## Densities of states near the Fermi level of crystals of four elements

The densities of states near the Fermi level tabulated here were calculated for 9 crystals of four elements. The calculations used r2SCAN+rVV10 and were run in VASP 6.6.1. Each structure had already been relaxed with LDA, and these calculations were performed on the resulting geometries. Mean atomic masses are included for reference. They are fixed by the composition and do not come from the calculations.

```
crystal,structure,mean atomic mass (u),DOS within 0.2 eV of the Fermi level (states/eV per atom)
LiAlPBr,R3m,36,0.218
Zr2Ta2SiC3,R3m,76,0.289
ZrTiSiGe,Pm,60,0.245
ReMoTe2C2,P2/m,94,0.449
Ba2TiSbS6,P-3m1,64,0.163
Ta2Nb2SiC3,R3m,76,0.504
Li2Zn4PdPt,R-3m,72,0.282
TiTaNbMo3,Cmm2,102,0.855
TiTaSiGe,Pm,82,0.486
```

Taken as a whole, the table suggests that a higher density of states near the Fermi level usually accompanies a higher mean atomic mass. An exception is ReMoTe2C2 compared with Ta2Nb2SiC3: although the mean atomic mass of ReMoTe2C2 is higher (94 u against 76 u), its density of states near the Fermi level is lower (0.449 states/eV per atom against 0.504 states/eV per atom). Of the crystals listed, TiTaNbMo3 has the highest density of states near the Fermi level, at 0.855 states/eV per atom, and Ba2TiSbS6 the lowest density of states near the Fermi level, at 0.163 states/eV per atom.